This table covers 7 crystals of three elements. It gives their mean nearest-neighbour distance and density, calculated with LDA. The program was GPAW. Unlike the other columns, the mean atomic mass follows from the formula.

| crystal | structure | mean nearest-neighbour distance (Å) | density (g/cm³) | mean atomic mass (u) |
|---|---|---|---|---|
| RbCaCl3 | cubic perovskite | 2.83 | 2.71 | 46.4 |
| MgAl2C2 | P-3m1 | 2.08 | 3.06 | 20.5 |
| ZrVSi2 | Pmn2_1 | 2.48 | 5.58 | 49.6 |
| Mn3Cd2O8 | C2/m | 1.90 | 6.17 | 39.8 |
| Ti2TaAl3 | P4/mmm | 2.76 | 6.37 | 59.6 |
| HfTiSi4 | C2/m | 2.49 | 6.38 | 56.4 |
| LuPd2Pb | Heusler | 2.87 | 13.51 | 148.8 |

In most cases a higher mean atomic mass goes with a larger mean nearest-neighbour distance. This is a tendency, not a law. Compare HfTiSi4 and RbCaCl3. The mean atomic mass of HfTiSi4 is higher: 56.4 u against 46.4 u. But its mean nearest-neighbour distance is smaller: 2.49 Å against 2.83 Å.